### Worked example on films with (001) faces: minimum direct gap, electron affinity, surface energy and ionisation energy

The table below listed the minimum direct gap, electron affinity, surface energy and ionisation energy of 6 films with (001) faces, all calculated with LDA in CP2K.

| crystal | crystal structure | film | minimum direct gap (eV) | electron affinity (eV) | surface energy (J/m²) | ionisation energy (eV) |
|---|---|---|---|---|---|---|
| CdAs(001) | Pbca | 8.0 Å | 0.77 | 4.02 | 0.537 | 4.758 |
| AlN(001) | rock salt | 12.2 Å | 3.80 | 1.28 | 1.672 | 4.939 |
| CdBiS2Cl(001) | Pnma | 12.5 Å | 0.87 | 4.41 | 0.579 | 5.271 |
| ZrSO(001) | P2_13 | 5.6 Å | 2.37 | 3.46 | 1.535 | 5.679 |
| TiO2(001) | Pbcn | 12.2 Å | 2.41 | 4.73 | 1.550 | 7.141 |
| SiGeO4(001) | P2_1/c | 4.7 Å | 4.57 | 3.85 | 1.410 | 8.417 |

- Reading down the column, we found the highest surface energy for AlN(001) (1.672 J/m²) and the lowest surface energy for CdAs(001) (0.537 J/m²).
- The table showed a tendency for the surface energy to be higher in crystals whose minimum direct gap was larger.
- For SiGeO4(001) compared with TiO2(001), the tendency was reversed. The minimum direct gap was 4.57 eV against 2.41 eV, while the surface energy was 1.410 J/m² against 1.550 J/m², so SiGeO4(001) had the larger minimum direct gap and still the lower surface energy.
- For the 3 entries that contain oxygen, the mean surface energy came to 1.498 J/m², whereas the other entries gave 0.929 J/m².